Here we turn to 16 point defects in crystals that contain nitrogen. Their distance to the site's neighbours and change in volume per atom, as listed in the table, come from calculations with PBE performed in VASP.

```
crystal    crystal structure                      defect  mean distance to neighbours (Å)  change in volume (%)
Hf2SN2                 P-3m1                     8.33% C                             2.17                  0.62
GaIn2N3                 P3m1  Sn-doped, cell of 36 atoms                             2.16                  1.91
Al3In5N8                P3m1  Hg-doped, cell of 48 atoms                             2.27                  0.21
Si3Ge3N8                 P-6                    11.1% Sb                             2.06                  2.21
Hf4CN3                 Pm-3m  Ta-doped, cell of 32 atoms                             2.27                 -0.62
TaNb6N7                P-6m2                     14.3% F                             2.56                 11.55
MoN                 P6_3/mmc                       25% O                             2.30                  1.76
BC2N                  P222_1                       25% S                             1.79                 12.53
ZnSiN2                Pna2_1  Ge-doped, cell of 32 atoms                             1.86                  1.34
Al3B4PN6                Imm2                     16.7% C                             1.66                  3.09
Sc3In2N5                C2/m                    11.1% Ti                             2.19                 -0.93
WMoN2                   Pmm2                      25% Sb                             2.41                  6.17
In4PN3                 P-43m  Te-doped, cell of 32 atoms                             2.72                  2.46
SrMg2N2                P-3m1                    12.5% Sb                             2.44                  4.91
Sc3AlInN5               I4mm                       10% C                             2.31                  1.22
InN                rock salt   C-doped, cell of 32 atoms                             2.35                  0.59
```

Across these crystals, change in volume per atom and distance to the site's neighbours appear to vary independently of one another. The largest change in volume per atom in the table, 12.53 %, belongs to BC2N with 25% S, whereas Sc3In2N5 with 11.1% Ti has the smallest, -0.93 %.